Calculated values of distance to the site's neighbours, substitution energy and maximum gap near the Fermi level for 6 point defects in crystals that contain tantalum follow. All runs used PBE in Quantum ESPRESSO 7.5.

\begin{tabular}{lrrrrr}
\hline
crystal & crystal structure & defect & mean distance to neighbours (Å) & substitution energy (eV) & max. gap near the Fermi level (eV) \\
\hline
YTaO4 & P2/c & Lu-doped, cell of 24 atoms & 2.364 & -0.095 & 4.2 \\
Li2TaNbO6 & R3 & Cd-doped, cell of 40 atoms & 2.361 & 3.902 & 3.1 \\
TaNbO5 & Pm & Mo-doped, cell of 28 atoms & 1.972 & 3.024 & 1.4 \\
LiTaO3 & R3c & Nb-doped, cell of 40 atoms & 2.011 & 0.663 & 3.6 \\
Y2TaNbO8 & C2 & La-doped, cell of 24 atoms & 2.475 & 0.352 & 3.7 \\
LuTaO4 & P2/c & Ir-doped, cell of 24 atoms & 1.989 & 8.816 & 2.1 \\
\hline
\end{tabular}

Distance to the site's neighbours and maximum gap near the Fermi level mostly rise together here. Compare Cd-doped Li2TaNbO6 and Nb-doped LiTaO3: the distance to the site's neighbours is 2.361 Å against 2.011 Å, the maximum gap near the Fermi level 3.1 eV against 3.6 eV, so Cd-doped Li2TaNbO6 combines a larger distance to the site's neighbours with a maximum gap near the Fermi level that is smaller. The maximum gap near the Fermi level ranges from 1.4 eV for Mo-doped TaNbO5 to 4.2 eV for Lu-doped YTaO4. Each defect is neutral, and its energy assumes that atoms are exchanged with the pure elements.